**Calculation record: Debye temperature, formation energy and Poisson's ratio of crystals of two elements**

Listed below are 12 crystals of two elements with their Debye temperature, formation energy and Poisson's ratio, calculated in VASP at the PBE level.

\begin{tabular}{lrrr}
\hline
crystal & elastic Debye temperature (K) & formation energy (eV/atom) & Poisson's ratio \\
\hline
GaAs (wurtzite) & 322 & -0.336 & 0.228 \\
AgSn3 (P-6m2) & 124 & 0.061 & 0.418 \\
CuRu3 (P-6m2) & 463 & 0.111 & 0.285 \\
CrN (rock salt) & 659 & -0.362 & 0.284 \\
RuP2 (Pnnm) & 639 & -0.627 & 0.205 \\
NbP (I4\_1md) & 533 & -1.033 & 0.264 \\
SiSn (Imm2) & 281 & 0.162 & 0.263 \\
GaRu (CsCl type) & 415 & -0.269 & 0.304 \\
TaCu (P4/mmm) & 276 & 0.134 & 0.358 \\
AgAu3 (Cu3Au type) & 156 & -0.050 & 0.413 \\
Al3Ni (Cu3Au type) & 410 & -0.222 & 0.355 \\
MgCd3 (P-6m2) & 139 & -0.027 & 0.399 \\
\hline
\end{tabular}

In the table, the formation energy of SiSn (0.162 eV/atom) is the highest, and that of NbP (−1.033 eV/atom) the lowest. Ordering the crystals by Debye temperature shows that the formation energy is generally lower where the Debye temperature is higher.

The tendency does not hold for CuRu3 compared with GaAs. Although the Debye temperature of CuRu3 is higher, at 463 K against 322 K, its formation energy of 0.111 eV/atom is higher than the −0.336 eV/atom of GaAs. SiSn and AgSn3 form another exception. Of the two, SiSn has the higher Debye temperature, 281 K against 124 K, but its formation energy of 0.162 eV/atom is higher than the 0.061 eV/atom of AgSn3.